### The minimum direct gaps of crystals that contain selenium, as calculated

For 9 crystals that contain selenium, I calculated the minimum direct gaps with r2SCAN in VASP 6.6.1, and the results are in the table below. The crystal structures were relaxed with HSE06+D3 before these calculations. Unlike the other columns, the mean atomic mass is simply worked out from the formula.

```
crystal            mean atomic mass (u)  minimum direct gap (eV)
Mg2Al2Se5 (P-3m1)                 55.27                      1.9
AsSe2 (C2)                        77.62                      1.6
GaSe (R3m)                        74.35                      1.5
Ca2Al2Se5 (P-3m1)                 58.78                      1.3
Bi2TeSe2 (R-3m)                  140.70                      1.1
Zn2Al2Se5 (P-3m1)                 64.40                      1.0
Bi2Te2Se (R-3m)                  150.43                      0.5
Bi3SbTe4Se2 (Pm)                 141.70                      0.4
Hf2TiSe5S (P3m1)                  92.42                      0.4
```

A mean minimum direct gap of 0.7 eV holds for the 3 crystals that contain tellurium, compared with 1.3 eV for the others. Where the minimum direct gap is larger, the mean atomic mass tends to be lower. AsSe2 doesn't follow this. Its minimum direct gap is larger than that of Ca2Al2Se5 (1.6 eV against 1.3 eV), yet its mean atomic mass, 77.62 u, is higher than the 58.78 u of Ca2Al2Se5.